This table records the ionisation energy, minimum direct gap and electron affinity obtained for 10 films that contain copper. All values were calculated with r2SCAN in VASP 6.6.1. Before these calculations, the structures had been relaxed with PBEsol.

```json
[
  {"crystal": "Li9CuO5(311)", "crystal structure": "–", "film": "14 Å, Cu at the surface", "ionisation energy (eV)": 3.373, "minimum direct gap (eV)": 2.4, "electron affinity (eV)": 1.149},
  {"crystal": "NaCuSe(100)", "crystal structure": "P4/nmm", "film": "10.1 Å", "ionisation energy (eV)": 3.536, "minimum direct gap (eV)": 0.5, "electron affinity (eV)": 3.038},
  {"crystal": "CaCuP(11-20)", "crystal structure": "P6_3/mmc", "film": "4.0 Å", "ionisation energy (eV)": 3.859, "minimum direct gap (eV)": 1.2, "electron affinity (eV)": 2.738},
  {"crystal": "CuBiTeO(100)", "crystal structure": "P4/nmm", "film": "8.0 Å", "ionisation energy (eV)": 3.865, "minimum direct gap (eV)": 0.4, "electron affinity (eV)": 3.627},
  {"crystal": "YCuSO(11-20)", "crystal structure": "R3m", "film": "11.4 Å", "ionisation energy (eV)": 4.009, "minimum direct gap (eV)": 1.8, "electron affinity (eV)": 2.175},
  {"crystal": "La2YCu3O6(110)", "crystal structure": "C2/m", "film": "3.6 Å", "ionisation energy (eV)": 4.125, "minimum direct gap (eV)": 2.2, "electron affinity (eV)": 1.985},
  {"crystal": "Cu2GeSe3(010)", "crystal structure": "Cc", "film": "17.6 Å", "ionisation energy (eV)": 4.993, "minimum direct gap (eV)": 0.3, "electron affinity (eV)": 4.780},
  {"crystal": "GaCuTe2(110)", "crystal structure": "I-42d", "film": "4.2 Å", "ionisation energy (eV)": 5.121, "minimum direct gap (eV)": 1.6, "electron affinity (eV)": 3.693},
  {"crystal": "AlIn2Cu3O6(100)", "crystal structure": "–", "film": "14 Å, O at the surface", "ionisation energy (eV)": 5.897, "minimum direct gap (eV)": 0.4, "electron affinity (eV)": 5.448},
  {"crystal": "ScCuSe2(110)", "crystal structure": "I-42d", "film": "8.0 Å", "ionisation energy (eV)": 6.034, "minimum direct gap (eV)": 1.1, "electron affinity (eV)": 5.011}
]
```

Li9CuO5(311) had the largest minimum direct gap in the table (2.4 eV), and Cu2GeSe3(010) had the smallest minimum direct gap (0.3 eV). Crystals with a larger electron affinity mostly had a smaller minimum direct gap. One exception was ScCuSe2(110): its electron affinity was larger than that of CuBiTeO(100) (5.011 eV against 3.627 eV), yet its minimum direct gap was larger (1.1 eV against 0.4 eV). The comparison of GaCuTe2(110) with NaCuSe(100) gave another exception. GaCuTe2(110) had the larger electron affinity, at 3.693 eV against 3.038 eV, and yet its minimum direct gap was larger, at 1.6 eV against 0.5 eV.